The following table contains 11 crystals that contain tellurium. For each, the elastic constant C11, Poisson's ratio, elastic constant C44 and formation energy were computed with MACE-MPA-0 in MACE 0.3.16.

| crystal | C11 (GPa) | Poisson's ratio | C44 (GPa) | formation energy (eV/atom) |
|---|---|---|---|---|
| Zn3PbTe4 (Pm-3m) | 76 | 0.30 | 17 | -0.157 |
| MnCrTe2 (R3m) | 56 | 0.38 | 8 | -0.035 |
| AuSbTe2 (R3m) | 56 | 0.27 | 11 | -0.107 |
| CuTeCN (R3m) | 42 | 0.36 | 9 | 0.244 |
| CuGe3TeSe3 (P4/mmm) | 135 | 0.28 | 21 | -0.114 |
| Bi2TeO6 (R-3) | 45 | 0.25 | 22 | -1.286 |
| MgTe (wurtzite) | 50 | 0.34 | 10 | -0.907 |
| MgZnAl4Te8 (F-43m) | 59 | 0.34 | 28 | -0.465 |
| Au4TeSe5 (I4/m) | 132 | 0.37 | 16 | 0.044 |
| Fe5CoTe6 (P-3m1) | 107 | 0.16 | 53 | 0.029 |
| Cd4Te2SeS (R3m) | 60 | 0.35 | 11 | -0.531 |

Of the crystals in the table, Fe5CoTe6 has the highest elastic constant C44 at 53 GPa, and MnCrTe2 the lowest at 8 GPa. Across the table, the Poisson's ratio tends to decrease as the elastic constant C44 increases, though not in every case. The tendency does not hold for MgZnAl4Te8 and AuSbTe2: with 28 GPa the elastic constant C44 of MgZnAl4Te8 is higher than the 11 GPa of AuSbTe2, while the Poisson's ratio of MgZnAl4Te8, 0.34, is higher than that of AuSbTe2, 0.27.